Computed band gap and effective electron mass for crystals that contain nitrogen

These are calculated values, not measured ones: band gap and effective electron mass for 8 crystals that contain nitrogen, computed with PBEsol using the unnamed plane-wave code. The mean atomic mass is not a calculated result. It follows directly from the chemical formula.

| crystal | band gap (eV) | electron mass (mₑ) | mean atomic mass (u) |
|---|---|---|---|
| ZrSi2N4 (R3m) | 2.10 | 0.8 | 29.06 |
| MgZnC2N4 (P2/m) | 1.92 | 0.6 | 21.22 |
| Si5GeN8 (Pm) | 3.99 | 0.5 | 23.22 |
| YAlN2 (C2/m) | 0.62 | 0.4 | 35.98 |
| MgZnSi2N4 (Pc) | 3.49 | 0.3 | 25.24 |
| Si3Ge3N8 (R-3m) | 1.65 | 0.3 | 29.59 |
| Sc2In2BN5 (Cm) | 0.76 | 0.2 | 40.04 |
| ScAlGa6N8 (C2/m) | 0.59 | 0.2 | 37.65 |

There is a tendency for the mean atomic mass to be lower where the band gap is larger. The trend breaks for MgZnSi2N4 and MgZnC2N4. Although MgZnSi2N4 has the larger band gap of the two (3.49 eV and 1.92 eV), its mean atomic mass is higher, at 25.24 u against 21.22 u. The 4 crystals that contain silicon have a mean band gap of 2.81 eV, against 0.97 eV for the rest.

Band gaps from PBEsol usually fall short of the measured ones.